**Crystals of space group Fm-3m: minimum direct gap, volume per atom and elastic constant C44**

The following table contains the minimum direct gap, volume per atom and elastic constant C44 of 11 crystals of space group Fm-3m. All values are calculated, using PBEsol in the unnamed code.

```
crystal	minimum direct gap (eV)	volume per atom (Å³)	C44 (GPa)
Cs2GePbI6	0.7	44.1	5.2
Li3Bi	1.1	18.4	43.4
Ba2TiPbO6	1.7	13.9	82.2
Cs2ZrI6	1.7	42.6	7.8
Cs2ScInBr6	2.1	37.0	1.8
HfTiPb2O6	2.5	13.0	44.2
TaAlPb2O6	2.6	12.0	110.4
BaZr2PbO6	3.1	14.4	75.3
BaSrHf2O6	3.6	14.1	87.0
SrCaHf2O6	3.7	13.7	74.9
CaSiF6	7.5	15.2	11.7
```

Crystals with a larger volume per atom tend to have a lower elastic constant C44. BaSrHf2O6 and HfTiPb2O6 run against this tendency. BaSrHf2O6 has the larger volume per atom of the two (14.1 Å³ against 13.0 Å³), yet its elastic constant C44 is higher (87.0 GPa against 44.2 GPa). Of the crystals in the table, 6 contain oxygen. Their mean elastic constant C44 is 79.0 GPa, while that of the other crystals is 14.0 GPa. TaAlPb2O6 shows the highest elastic constant C44, 110.4 GPa, whereas Cs2ScInBr6 shows the lowest, 1.8 GPa.